### Calculated density of states near the Fermi level and maximum shift of a host atom for sulfur interstitials in crystals that contain sulfur

Calculated density of states near the Fermi level and maximum shift of a host atom for 11 sulfur interstitials in crystals that contain sulfur are tabulated here. Method: PBE+D3(BJ), program: VASP 6.6.1.

```
crystal    crystal structure                                                                      defect  DOS within 0.4 eV of the Fermi level (states/eV per atom)  max. shift of a host atom (Å)
PtSeS                  P-3m1                                            S interstitial, cell of 25 atoms                                                       0.18                          0.729
PtSnSe3S                P3m1                                            S interstitial, cell of 25 atoms                                                       0.17                          0.462
NbMo3S8                P-6m2                                            S interstitial, cell of 37 atoms                                                       0.19                          1.554
NbWSe3S                 P3m1                                            S interstitial, cell of 25 atoms                                                       0.30                          1.202
NbMoS4                   R3m                                            S interstitial, cell of 25 atoms                                                       0.21                          1.020
ScNbSe2S2               P3m1                                            S interstitial, cell of 25 atoms                                                       0.35                          1.171
NbSnSe2S2               P3m1                                            S interstitial, cell of 25 atoms                                                       0.27                          2.399
TaNbPdS6                  Cm                                            S interstitial, cell of 28 atoms                                                       0.20                          0.201
TiMoS4                 P-6m2                                            S interstitial, cell of 25 atoms                                                       0.24                          1.034
NbSeS                  P-6m2                                            S interstitial, cell of 37 atoms                                                       0.53                          2.045
TiS2               CdI2 type  S interstitial, +1.5% biaxial strain in the (0001) plane, cell of 28 atoms                                                       0.19                          1.023
```

As a rule, though not without exceptions, a crystal with a larger maximum shift of a host atom also has a higher density of states near the Fermi level. The S interstitial in NbMo3S8 and the S interstitial in TiMoS4 run against this: the S interstitial in NbMo3S8 has the larger maximum shift of a host atom (1.554 Å against 1.034 Å), yet its density of states near the Fermi level is lower, 0.19 states/eV per atom against 0.24 states/eV per atom. The S interstitial in NbSeS has the highest density of states near the Fermi level (0.53 states/eV per atom), the S interstitial in PtSnSe3S the lowest (0.17 states/eV per atom).